**Crystals of two elements: density and mean nearest-neighbour distance**

The values in the following table, the density and mean nearest-neighbour distance of 9 crystals of two elements, were obtained from SevenNet-l3i5+D3(BJ) calculations in SevenNet. The column with the mean atomic mass comes from the formula of each crystal, not from the calculations.

```
crystal    structure  density (g/cm³)  mean atomic mass (u)  mean nearest-neighbour distance (Å)
CO2         P4_12_12             3.13                    15                                 1.39
BrF3          Cmc2_1             3.65                    34                                 1.88
SiC             P3m1             3.24                    20                                 1.88
SiBr3           C2/m             3.30                    67                                 2.22
SnCl4           P2/c             3.17                    52                                 2.42
HfS2            R-3m             6.09                    81                                 2.54
MgSe     zinc blende             3.31                    52                                 2.56
Nb3Br8          R-3m             5.42                    83                                 2.63
CdI2          P6_3mc             5.70                   122                                 3.00
```

Crystals with a higher mean atomic mass tend to have a higher density as well. One exception is SiBr3, which has a higher mean atomic mass than BrF3 (67 u against 34 u) but a lower density (3.30 g/cm³ against 3.65 g/cm³). The lower density of SiBr3 compared with BrF3 comes entirely from the space its atoms occupy. Its atoms are heavier on average, but its volume per atom of 33.7 Å³, against 15.6 Å³ for BrF3, more than offsets this, as density is mass per atom divided by volume per atom. The density ranges from 3.13 g/cm³ for CO2 up to 6.09 g/cm³ for HfS2.